# Comparing change in volume per atom and distance to the site's neighbours in point defects in crystals that contain tin

Let me start with what is in the table: 16 point defects in crystals that contain tin and their change in volume per atom and distance to the site's neighbours, each value from a UPET calculation with PET-OMat-S.

| crystal | crystal structure | defect | change in volume (%) | mean distance to neighbours (Å) |
|---|---|---|---|---|
| Si7Sn | Cm | 14.3% Ga | 2.32 | 2.51 |
| Sn | I4/mmm | In-doped, cell of 32 atoms | 0.05 | 3.56 |
| MnSn2 | I4/mcm | 12.5% Mo | 1.97 | 2.83 |
| Ge7SnC4 | P3m1 | 8.33% P | 3.87 | 2.46 |
| Sn2SeS3 | Ima2 | Te-doped, cell of 24 atoms | 1.71 | 2.91 |
| Si4Ge3Sn5 | P3m1 | N-doped, cell of 36 atoms | -3.33 | 2.19 |
| Si3Sn | P-4m2 | 25% In | 0.13 | 2.56 |
| SnSiO4 | Cmmm | N-doped, cell of 24 atoms | 0.97 | 1.80 |
| SnS2 | Fd-3m | Mo-doped, cell of 48 atoms | 0.06 | 2.47 |
| GeSn | Pmma | 6.25% In | -0.15 | 2.74 |
| Ti2HgSn | Pmmm | 25% Bi | 1.67 | 3.05 |
| Na2CoSnO4 | C2/m | Sb-doped, cell of 32 atoms | 4.76 | 2.31 |
| Ge7Sn | P3m1 | Sb-doped, cell of 32 atoms | 0.42 | 2.68 |
| Au5Sn | R32 | 5% Pd | -0.82 | 2.96 |
| SnC | R3m | 5% B | 0.95 | 2.21 |
| Fe3Sn | P6_3/mmc | Co-doped, cell of 24 atoms | -0.19 | 2.68 |

If we look down the distance to the site's neighbours column, In-doped Sn has the largest distance to the site's neighbours, 3.56 Å, while N-doped SnSiO4 has the smallest distance to the site's neighbours, 1.80 Å. Here the change in volume per atom doesn't say much about the distance to the site's neighbours, and the two don't line up in any clear way. Averaging the distance to the site's neighbours over the 4 crystals that contain silicon gives 2.27 Å. Over the others it gives 2.74 Å.